## Young's modulus and Debye temperature of crystals that contain aluminium

UPET was used with PET-OMat-S for all entries. The table holds Young's modulus and Debye temperature. It covers 10 crystals that contain aluminium.

| crystal | structure | Young's modulus (GPa) | elastic Debye temperature (K) |
|---|---|---|---|
| Ca2AlPd2 | Fdd2 | 61.8 | 262.9 |
| AlGa5In2As8 | Cm | 82.0 | 288.8 |
| AlGaBiP | Ima2 | 71.4 | 257.0 |
| Al5B2N7 | R3m | 260.7 | 880.4 |
| Al8Ge5B | R-3m | 40.7 | 255.4 |
| Al2O3 | R-3c | 367.5 | 992.7 |
| LaAl2BiO6 | P4/mmm | 299.7 | 595.4 |
| Al5As2P3 | Imm2 | 109.6 | 461.1 |
| Al3Sb2As | P3m1 | 76.1 | 301.7 |
| TaAlCoRu | Pmmm | 223.0 | 385.2 |

There is a trend here. Where the Young's modulus is higher, the Debye temperature is mostly higher as well. AlGa5In2As8 and Al3Sb2As break this trend. AlGa5In2As8 has the higher Young's modulus of the two, 82.0 GPa against 76.1 GPa. Yet its Debye temperature is lower: 288.8 K against 301.7 K. Al2O3 has the highest Young's modulus in the table, at 367.5 GPa. Al8Ge5B has the lowest, at 40.7 GPa.